The table below lists the ionisation energy and electron affinity of 11 films that contain nitrogen, calculated with PBE in VASP 6.6.1. Each crystal structure was first relaxed with LDA, and the calculations were then performed on the relaxed structures.

<table>
<tr><th>crystal</th><th>crystal structure</th><th>film</th><th>ionisation energy (eV)</th><th>electron affinity (eV)</th></tr>
<tr><td>La2Y3N5(001)</td><td>–</td><td>12 Å, La at the surface</td><td>1.8</td><td>1.772</td></tr>
<tr><td>Y2Ga5In3N10(11-20)</td><td>–</td><td>8 Å, Y at the surface</td><td>3.6</td><td>2.379</td></tr>
<tr><td>YScAlN3(11-20)</td><td>P3m1</td><td>4.7 Å</td><td>3.4</td><td>2.739</td></tr>
<tr><td>Sc2AlN3(001)</td><td>Cmcm</td><td>8.7 Å</td><td>3.5</td><td>2.876</td></tr>
<tr><td>YN(001)</td><td>–</td><td>12 Å, Y at the surface</td><td>3.1</td><td>3.010</td></tr>
<tr><td>Lu2Y3N5(001)</td><td>–</td><td>12 Å, Lu at the surface</td><td>3.6</td><td>3.511</td></tr>
<tr><td>B6AsP2N3(10-10)</td><td>P31m</td><td>13.0 Å</td><td>4.1</td><td>3.978</td></tr>
<tr><td>InN(10-10)</td><td>wurtzite</td><td>6.1 Å</td><td>5.0</td><td>4.431</td></tr>
<tr><td>Si2GeN4(010)</td><td>P2_1/m</td><td>5.9 Å</td><td>6.1</td><td>4.483</td></tr>
<tr><td>Ge2SiN4(010)</td><td>P2_1/m</td><td>7.5 Å</td><td>5.8</td><td>4.816</td></tr>
<tr><td>TaNO(001)</td><td>P2_1/c</td><td>10.1 Å</td><td>6.9</td><td>5.040</td></tr>
</table>

The largest electron affinity here is that of TaNO(001), 5.040 eV, and the smallest is found for La2Y3N5(001), 1.772 eV. There is a general tendency for the electron affinity to rise with the ionisation energy: a higher ionisation energy mostly goes with a larger electron affinity.

Compare Y2Ga5In3N10(11-20) with YN(001): Y2Ga5In3N10(11-20) has the higher ionisation energy (3.6 eV against 3.1 eV) but the smaller electron affinity (2.379 eV against 3.010 eV). For the 5 crystals that contain yttrium, the mean electron affinity comes to 2.682 eV. For all other crystals it is 4.271 eV.